**Calculated band gaps for crystals of space group R3m**

Here are band gaps for 15 crystals of space group R3m. None of these are measured. They were calculated with LDA in ABINIT. The structures used here come from an earlier relaxation with r2SCAN. The mean atomic mass is not a calculated result. It follows from the formula. Keep in mind that LDA usually gives band gaps smaller than the measured values.

| crystal | band gap (eV) | mean atomic mass (u) |
|---|---|---|
| TiSiC2 | 1.221 | 25.0 |
| NaCNO | 4.248 | 16.3 |
| SiGeSn2O8 | 2.375 | 38.8 |
| HfSiC2 | 1.196 | 57.6 |
| NbVSiN | 0.000 | 46.5 |
| AlGaAsN | 0.000 | 46.4 |
| BSbAsP | 0.000 | 59.6 |
| Cs2SnI3Br3 | 0.470 | 111.7 |
| Ag2HN | 0.000 | 57.7 |
| KBrO3 | 3.614 | 33.4 |
| RbIO3 | 2.763 | 52.1 |
| RbClO3 | 5.090 | 33.8 |
| ZrSiC2 | 0.944 | 35.8 |
| Al3GaInP5 | 1.053 | 42.0 |
| InBAsP | 0.000 | 57.9 |

Compare band gap and mean atomic mass. In most cases, the crystal with the larger band gap has the lower mean atomic mass. RbIO3 and ZrSiC2 are one exception. The band gap of RbIO3 is larger (2.763 eV against 0.944 eV). But its mean atomic mass is higher (52.1 u against 35.8 u). Consider the 5 crystals that contain oxygen. On average their band gap is 3.618 eV. The remaining crystals average 0.488 eV.